For 6 crystals that contain copper we calculated the effective electron mass and band gap with LDA in VASP. The values are set out in the following table. All structures were first relaxed at the PBEsol level. Unlike the other columns, the mean atomic mass is fixed by the formula and not calculated.

| crystal | electron mass (mₑ) | band gap (eV) | mean atomic mass (u) |
|---|---|---|---|
| Cu5AuI6 (P3m1) | 0.121 | 0.71 | 106.34 |
| Cu4SO (P-43m) | 0.176 | 1.17 | 50.37 |
| Ga5CuS8 (P-42m) | 0.181 | 0.90 | 47.76 |
| Cs2InCuCl6 (P-3m1) | 0.594 | 1.00 | 65.69 |
| ScAlCu2O4 (C2/m) | 0.681 | 2.07 | 32.88 |
| Cs2ScCuCl6 (P-3m1) | 1.484 | 1.75 | 58.70 |

The band gap ranges from 0.71 eV for Cu5AuI6 to 2.07 eV for ScAlCu2O4. Crystals whose band gap is larger mostly show a larger effective electron mass as well. This does not hold for every pair. Cu4SO has the larger band gap (1.17 eV against 0.90 eV for Ga5CuS8), yet its effective electron mass is smaller: 0.176 mₑ against 0.181 mₑ.